# Calculated density and mean nearest-neighbour distance of crystals that contain titanium

Below are 12 crystals that contain titanium with their density and mean nearest-neighbour distance. The values come from calculations with AM05, run in SIESTA 5.4.2. The mean atomic mass is fixed by the formula. It is not an output of the calculations.

| crystal | structure | density (g/cm³) | mean nearest-neighbour distance (Å) | mean atomic mass (u) |
|---|---|---|---|---|
| Ti2TaNbSi2Ge2 | Pmm2 | 7.58 | 2.679 | 71.4 |
| Ti3Mo3C5 | Cm | 6.85 | 2.056 | 44.7 |
| TiCr3N2 | Imm2 | 6.60 | 1.950 | 38.6 |
| Ti5Te8 | C2/m | 6.52 | 2.729 | 96.9 |
| Ti2Ni | antifluorite | 5.38 | 2.492 | 51.5 |
| SrTiO3 | cubic perovskite | 5.12 | 2.114 | 36.7 |
| Ti3NiSi4 | Pm | 4.79 | 2.437 | 39.3 |
| ZrTi3O8 | P2 | 4.69 | 1.887 | 30.2 |
| NaTiBrN | R3m | 4.26 | 2.365 | 41.2 |
| TiO2 | rutile | 4.25 | 1.945 | 26.6 |
| MgTi2O5 | Pmmn | 3.44 | 1.854 | 25.0 |
| Mg2TiSiO6 | Cm | 3.33 | 1.784 | 22.1 |

Ti2TaNbSi2Ge2 has the highest density in the table, 7.58 g/cm³. Mg2TiSiO6 has the lowest density, 3.33 g/cm³. A higher mean atomic mass goes with a higher density in most cases here. An exception is NaTiBrN. It has a higher mean atomic mass than SrTiO3 (41.2 u and 36.7 u), yet a lower density (4.26 g/cm³ and 5.12 g/cm³). Although its atoms are heavier, NaTiBrN is less dense than SrTiO3. The volume per atom decides this. It is 16.05 Å³ for NaTiBrN and 11.91 Å³ for SrTiO3. Density equals mean atomic mass over volume per atom.